Table of elastic constant C11, bulk modulus and elastic constant C13: crystals of 5 elements

This table holds the elastic constant C11, bulk modulus and elastic constant C13 of 10 crystals of 5 elements. All values were computed in MACE 0.3.16 at the MACE-MPA-0+D3(BJ) level.

| crystal | C11 (GPa) | bulk modulus (GPa) | C13 (GPa) |
|---|---|---|---|
| Al6In2Te2Se3S3 (P3m1) | 68 | 28.54 | 11.83 |
| GaIn3Te2SeS (P3m1) | 52 | 24.84 | 11.92 |
| Na2ScH4ClO4 (P4/nmm) | 31 | 29.00 | 26.68 |
| BaSr2Si6N2O12 (P-3) | 159 | 71.08 | 29.93 |
| In3TlCdAs4Se (R3m) | 82 | 54.36 | 37.53 |
| Mg3ZnSi2Sn2O12 (R3) | 327 | 161.96 | 75.52 |
| Sc4Al2GaInO12 (R3) | 336 | 180.93 | 107.22 |
| BaSr2Ti4PbO12 (P4/mmm) | 327 | 179.97 | 113.07 |
| Zn2AlGaIn2O8 (R3m) | 235 | 162.48 | 118.14 |
| ZrSiGePbO8 (I-4) | 314 | 183.09 | 123.35 |

The bulk modulus ranges from 24.84 GPa for GaIn3Te2SeS up to 183.09 GPa for ZrSiGePbO8. Crystals with a higher elastic constant C13 mostly have a higher bulk modulus as well, though not in every case.

This does not hold for Zn2AlGaIn2O8 against Sc4Al2GaInO12. With 118.14 GPa its elastic constant C13 is higher than the 107.22 GPa of Sc4Al2GaInO12, but its bulk modulus is lower: 162.48 GPa compared with 180.93 GPa. Taking only the 3 crystals that contain selenium, the mean bulk modulus comes to 35.91 GPa, against 138.36 GPa for the remaining ones.